Here are 8 crystals of space group C2 with their volume per atom and band gap. The values come from r2SCAN calculations run in VASP 6.6.1.

| crystal | volume per atom (Å³) | band gap (eV) |
|---|---|---|
| Zr2Ti2Pt3Si5 | 16.20 | 0.000 |
| Hf2Si3Ge | 16.37 | 0.000 |
| ZrTi5C2N2 | 12.16 | 0.000 |
| Mg10AlTl | 21.87 | 0.000 |
| Si9Ge5 | 21.02 | 0.743 |
| Cu4AuSn | 14.25 | 0.000 |
| SiS2 | 25.92 | 2.661 |
| Tl3Cu5O4 | 18.09 | 1.049 |

Crystals with a larger band gap mostly have a larger volume per atom as well, though not in every case. It doesn't hold for Tl3Cu5O4 and Mg10AlTl. With 1.049 eV against 0.000 eV, Tl3Cu5O4 has the larger band gap of the two, yet its volume per atom (18.09 Å³) is smaller than that of Mg10AlTl (21.87 Å³). At the top end for volume per atom is SiS2 with 25.92 Å³. At the bottom is ZrTi5C2N2 with 12.16 Å³.